## Calculated change in volume per atom, distance to the site's neighbours and maximum gap near the Fermi level for point defects in crystals that contain oxygen

For 21 point defects in crystals that contain oxygen I calculated the change in volume per atom, distance to the site's neighbours and maximum gap near the Fermi level with PBEsol, using VASP. The results are in the table.

| crystal | crystal structure | defect | change in volume (%) | mean distance to neighbours (Å) | max. gap near the Fermi level (eV) |
|---|---|---|---|---|---|
| TiNi2O4 | spinel | 25% Al | -1.9 | 1.811 | 0.59 |
| ScAl2InO6 | R3 | 25% Si | -1.6 | 1.818 | 2.52 |
| NaCaSiHO4 | P2_1 | Li-doped, cell of 32 atoms | -1.5 | 2.343 | 4.64 |
| MgZn2In2O6 | R3m | 16.7% N | -1.1 | 2.066 | 0.55 |
| TaNbO5 | Pm | Mo-doped, cell of 28 atoms | -0.8 | 1.941 | 1.51 |
| ZnO | Imm2 | 12.5% N, −4.5% biaxial strain in the (110) plane | -0.1 | 1.909 | 0.31 |
| TiO2 | P4_2/mnm | Ga-doped, +1.2% biaxial strain in the (001) plane, cell of 24 atoms | 0.2 | 1.996 | 1.89 |
| HfTiO4 | Pmc2_1 | Zr-doped, cell of 24 atoms | 0.4 | 2.023 | 2.74 |
| SiO2 | C2/c | 8.33% N | 0.5 | 1.707 | 4.01 |
| Ba2ZrTiO6 | P4mm | Sn-doped, cell of 40 atoms | 0.7 | 2.064 | 2.58 |
| TiSi2O6 | C222 | Ta-doped, cell of 36 atoms | 0.8 | 1.900 | 3.38 |
| LiGaO2 | R-3m | N-doped, cell of 28 atoms | 0.9 | 2.114 | 2.86 |
| MgIn4CdO8 | F-43m | 6.25% H | 0.9 | 2.247 | 1.92 |
| Zr2HfTiO8 | C222 | 12.5% N | 1.5 | 2.115 | 1.76 |
| MgV2O6 | C2/m | 5.56% N | 2.1 | 1.732 | 1.28 |
| Ga2O3 | C2/m | 16.7% N | 2.2 | 1.925 | 1.01 |
| Mg2ZnO3 | I4/mmm | F-doped, cell of 30 atoms | 2.9 | 2.237 | 2.18 |
| Li2WSnO6 | R3 | Cd-doped, cell of 40 atoms | 3.2 | 2.146 | 2.59 |
| HfO2 | P4_2/nmc | La-doped, cell of 24 atoms | 7.5 | 2.411 | 4.51 |
| Li7BiO6 | R3 | Cl-doped, cell of 28 atoms | 7.8 | 2.406 | 1.98 |
| Mg3Zn2O5 | Immm | 10% As | 15.7 | 2.599 | 1.10 |

In this table the maximum gap near the Fermi level and the distance to the site's neighbours showed no clear relation. In terms of maximum gap near the Fermi level, Li-doped NaCaSiHO4 was at the top with 4.64 eV and ZnO with 12.5% N at the bottom with 0.31 eV. For the 3 crystals that contain silicon, the maximum gap near the Fermi level averaged 4.01 eV, compared with 1.88 eV for the remaining ones.